Here are 8 crystals that contain caesium. The columns show formation energy and mean nearest-neighbour distance. These are calculated values. The method is PET-OMat-S, and the program is UPET 0.3.1.

```json
[
  {"crystal": "CsPbBr3", "structure": "Pnma", "formation energy (eV/atom)": -1.4584, "mean nearest-neighbour distance (Å)": 3.1754},
  {"crystal": "Cs3NbAl2C3", "structure": "P-62m", "formation energy (eV/atom)": 0.5169, "mean nearest-neighbour distance (Å)": 2.5460},
  {"crystal": "Cs3BiSbBr9", "structure": "P3m1", "formation energy (eV/atom)": -1.3764, "mean nearest-neighbour distance (Å)": 3.0633},
  {"crystal": "Cs2SnI6", "structure": "Fm-3m", "formation energy (eV/atom)": -1.0600, "mean nearest-neighbour distance (Å)": 3.2128},
  {"crystal": "Cs4Ge3S3", "structure": "Fmm2", "formation energy (eV/atom)": -0.5732, "mean nearest-neighbour distance (Å)": 2.8594},
  {"crystal": "CsK3Cl4", "structure": "R-3m", "formation energy (eV/atom)": -2.0972, "mean nearest-neighbour distance (Å)": 3.2505},
  {"crystal": "CsCu3S2", "structure": "C2/m", "formation energy (eV/atom)": -0.4636, "mean nearest-neighbour distance (Å)": 2.4816},
  {"crystal": "CsNaCd8Bi6", "structure": "Pmmm", "formation energy (eV/atom)": -0.0591, "mean nearest-neighbour distance (Å)": 3.1391}
]
```

The top value of the formation energy belongs to Cs3NbAl2C3: 0.5169 eV/atom. The bottom value belongs to CsK3Cl4: -2.0972 eV/atom. A higher formation energy mostly goes with a smaller mean nearest-neighbour distance. The link is not strict. Not every pair fits. CsNaCd8Bi6 has the higher formation energy, -0.0591 eV/atom compared with -0.5732 eV/atom for Cs4Ge3S3. Its mean nearest-neighbour distance, 3.1391 Å, is larger than the 2.8594 Å of Cs4Ge3S3.